### Table of Young's modulus, elastic constant C12 and elastic constant C44 for crystals of space group Fm-3m

For 9 crystals of space group Fm-3m, the Young's modulus, elastic constant C12 and elastic constant C44 were computed with PET-OMat-S using UPET, and the results are collected in the following table.

\begin{tabular}{lrrr}
\hline
crystal & Young's modulus (GPa) & C12 (GPa) & C44 (GPa) \\
\hline
K2SiF6 & 22.71 & 15 & 9 \\
Cd7Ag & 8.42 & 40 & 1 \\
Sr2NiWS6 & 34.08 & 65 & 18 \\
BaSrMn2O6 & 193.20 & 69 & 94 \\
MnZn6O8 & 147.92 & 118 & 66 \\
SrRu2SnO6 & 144.51 & 120 & 53 \\
Fe3Ge & 179.44 & 142 & 116 \\
Mo3Te & 72.13 & 159 & 25 \\
MnNi6Pt & 236.37 & 163 & 129 \\
\hline
\end{tabular}

- The elastic constants C44 roughly follow the Young's moduli, with the higher elastic constants C44 found mostly among the crystals of higher Young's modulus.
- Compare BaSrMn2O6 and Fe3Ge: the Young's modulus is higher for BaSrMn2O6 (193.20 GPa against 179.44 GPa), whereas the elastic constant C44 of BaSrMn2O6 is lower (94 GPa against 116 GPa). This does not follow the tendency.
- The elastic constants C44 range from 1 GPa for Cd7Ag to 129 GPa for MnNi6Pt.
- The mean elastic constant C44 is 96 GPa among the 3 crystals that contain manganese and 37 GPa among those that do not.